The following 12 crystals of space group P2_1/m are shown with density and mean nearest-neighbour distance. The calculations used PET-OMAD-S and were run in UPET 0.3.1. The mean atomic mass is not a calculated result. It follows from the formula.

\begin{tabular}{lrrr}
\hline
crystal & density (g/cm³) & mean atomic mass (u) & mean nearest-neighbour distance (Å) \\
\hline
NbW & 13.909 & 138.4 & 2.7602 \\
Ag2PdSn & 10.649 & 110.2 & 2.7834 \\
CuBiO2 & 7.963 & 76.1 & 1.9084 \\
TiMo & 7.727 & 71.9 & 2.6435 \\
SnPbSeS & 6.978 & 109.2 & 2.9081 \\
NiPdSi2 & 6.939 & 55.3 & 2.3286 \\
In6Te7 & 6.745 & 121.7 & 2.9264 \\
In6Se7 & 6.269 & 95.5 & 2.7215 \\
NbMoS3 & 5.696 & 57.0 & 2.4139 \\
In6S7 & 5.157 & 70.3 & 2.6013 \\
Ge2SiN4 & 4.646 & 32.8 & 1.7783 \\
BaCSNCl & 3.388 & 46.2 & 1.9912 \\
\hline
\end{tabular}

At 2.9264 Å, the mean nearest-neighbour distance of In6Te7 is the largest here. The mean nearest-neighbour distance of Ge2SiN4, 1.7783 Å, is the smallest. The mean nearest-neighbour distance and the mean atomic mass tend to go together. A larger mean nearest-neighbour distance usually comes with a higher mean atomic mass. Not every pair fits. For NbMoS3 the mean nearest-neighbour distance is 2.4139 Å, for CuBiO2 it is 1.9084 Å, so NbMoS3 has the larger mean nearest-neighbour distance. Its mean atomic mass, 57.0 u, is still lower than that of CuBiO2, 76.1 u. Along In6S7 2.6013 Å, In6Se7 2.7215 Å, In6Te7 2.9264 Å, one element is replaced by the next one down its group. The mean nearest-neighbour distance goes up each time. Compare NbW and In6Se7. Their mean nearest-neighbour distance is almost equal (2.7602 Å and 2.7215 Å), but their mean atomic mass is not (138.4 u and 95.5 u).